# Calculated electron affinity, minimum direct gap and ionisation energy of films with (010) faces

The table lists the electron affinity, minimum direct gap and ionisation energy of 8 films with (010) faces, calculated with rev-vdW-DF2 in VASP. Structural relaxation was carried out earlier with a separate method, r2SCAN.

| crystal | crystal structure | film | electron affinity (eV) | minimum direct gap (eV) | ionisation energy (eV) |
|---|---|---|---|---|---|
| SrSnS2(010) | P2_1/c | 17.5 Å | 2.538 | 1.658 | 4.132 |
| SiGe(010) | Cm | 7.9 Å, H-capped | 3.560 | 1.164 | 4.723 |
| ZrHfO4(010) | Pc | 15.7 Å | 3.747 | 3.741 | 7.488 |
| Ta2O5(010) | Pmmn | 6.5 Å | 3.853 | 2.982 | 5.811 |
| Pb3TeSe2(010) | C2/c | 13.2 Å | 4.213 | 0.711 | 4.899 |
| Ge6TeSe5(010) | Cm | 5.9 Å | 4.363 | 1.144 | 5.345 |
| SnSiO4(010) | Cmmm | 9.7 Å | 5.789 | 1.437 | 7.190 |
| GeSnO4(010) | Cmmm | 6.6 Å | 6.489 | 1.394 | 7.882 |

The ionisation energy mostly increases with the electron affinity, so a larger electron affinity usually means a higher ionisation energy. A departure from this pattern appears for Ge6TeSe5(010) and ZrHfO4(010). The electron affinity is larger for Ge6TeSe5(010) (4.363 eV) than for ZrHfO4(010) (3.747 eV), yet the ionisation energy is lower for Ge6TeSe5(010) (5.345 eV) than for ZrHfO4(010) (7.488 eV). The mean ionisation energy is 7.093 eV among the 4 crystals that contain oxygen and 4.775 eV among the others.